### Surface energy, mean nearest-neighbour distance and work function of films that contain germanium

This table holds 11 films that contain germanium. The surface energy, mean nearest-neighbour distance and work function shown for each were calculated with PBEsol in VASP.

| crystal | crystal structure | film | surface energy (J/m²) | mean nearest-neighbour distance (Å) | work function (eV) |
|---|---|---|---|---|---|
| LaCuGe(11-20) | P6_3/mmc | 8.6 Å | 1.4 | 2.610 | 3.46 |
| Ni2SiGe(010) | P2_1/m | 5.1 Å | 1.8 | 2.261 | 4.61 |
| TaSiGe(0001) | P3_212 | 11.1 Å | 2.3 | 2.589 | 4.32 |
| TaWSi2Ge2(010) | Amm2 | 4.6 Å | 2.0 | 2.574 | 4.55 |
| NbGe2(001) | I4/mmm | 4.2 Å | 1.4 | 2.609 | 4.41 |
| Si5Ge3C2(100) | I-4m2 | 3.6 Å | 0.9 | 2.135 | 4.48 |
| CoNiGe2(010) | Pmn2_1 | 15.8 Å | 2.5 | 2.325 | 4.74 |
| Zr2ZnNiGe2(010) | Immm | 3.8 Å | 2.0 | 2.550 | 4.04 |
| TiSiGe(001) | C2/c | 4.3 Å | 1.8 | 2.501 | 3.96 |
| RuGeO4(010) | Cmmm | 12.7 Å | 1.4 | 1.885 | 6.24 |
| Pd2SiGe(100) | Pmn2_1 | 3.4 Å | 1.3 | 2.328 | 4.77 |

No crystal in the table has a mean nearest-neighbour distance above that of LaCuGe(11-20) (2.610 Å) or below that of RuGeO4(010) (1.885 Å). On the whole, work function falls as mean nearest-neighbour distance rises in this table, though not in every case. Compare NbGe2(001) with TiSiGe(001): with mean nearest-neighbour distance values of 2.609 Å and 2.501 Å, the mean nearest-neighbour distance of NbGe2(001) is larger. Its work function, however, is larger, at 4.41 eV against 3.96 eV.